### The distance to the site's neighbours and change in volume per atom of point defects in crystals that contain germanium

The table below lists the distance to the site's neighbours and change in volume per atom of 8 point defects in crystals that contain germanium. I calculated all values with r2SCAN in the unnamed plane-wave code.

| crystal | crystal structure | defect | mean distance to neighbours (Å) | change in volume (%) |
|---|---|---|---|---|
| Si2GeO6 | C2 | Bi-doped, cell of 36 atoms | 2.10 | 6.9 |
| Ti4Si5Ge3 | C2 | 6.67% Sb | 2.80 | 2.0 |
| Ge | P6_3/mmc | Cd-doped, cell of 72 atoms | 2.55 | 0.6 |
| Zn2GeSnAs4 | I-4 | In-doped, cell of 40 atoms | 2.61 | −0.2 |
| GeSn | Imm2 | 10% In | 2.71 | −0.3 |
| Ge3C | Cm | 3.7% Al | 1.98 | −0.5 |
| Si12Ge3Sn | Cm | P-doped, cell of 48 atoms | 2.35 | −0.6 |
| K2Ge2Pb2O7 | P-3 | Ba-doped, cell of 39 atoms | 2.77 | −1.5 |

The change in volume per atom tells me little about the distance to the site's neighbours here. The two do not seem to be related in any clear way.